Memo on mean nearest-neighbour distance and minimum direct gap of crystals that contain oxygen

I ran RPBE calculations in GPAW for 14 crystals that contain oxygen and collected their mean nearest-neighbour distance and minimum direct gap in the table below.

| crystal | structure | mean nearest-neighbour distance (Å) | minimum direct gap (eV) |
|---|---|---|---|
| CO2 | P3_121 | 1.4130 | 6.247 |
| ScBO3 | R-3c | 1.5480 | 4.125 |
| SiO2 | C222_1 | 1.6385 | 5.509 |
| TiSi2O6 | C222 | 1.6672 | 4.079 |
| TiO2 | P3_221 | 1.8339 | 3.372 |
| TiO2 | P4_2/nmc | 1.8952 | 2.680 |
| GeO2 | rutile | 1.9110 | 0.975 |
| LiNbO3 | R3c | 1.9289 | 3.674 |
| TiPb2O6 | C222 | 1.9384 | 1.333 |
| In2Ge2O7 | Fd-3m | 1.9896 | 1.057 |
| ScNbO4 | P-4m2 | 2.0165 | 2.116 |
| BaTiO3 | R3m | 2.0566 | 3.326 |
| SnO2 | I4_1/amd | 2.0982 | 1.640 |
| BaSnO3 | cubic perovskite | 2.2811 | 0.778 |

The minimum direct gap ranges from 0.778 eV for BaSnO3 to 6.247 eV for CO2. The data show an inverse link between mean nearest-neighbour distance and minimum direct gap, although some crystals may not follow it. One exception is BaTiO3: its mean nearest-neighbour distance is larger than that of GeO2 (2.0566 Å against 1.9110 Å), yet its minimum direct gap is larger (3.326 eV against 0.975 eV). With values of 1.9289 Å and 1.9384 Å, LiNbO3 and TiPb2O6 are almost equal in mean nearest-neighbour distance, yet their minimum direct gap differs clearly: 3.674 eV against 1.333 eV.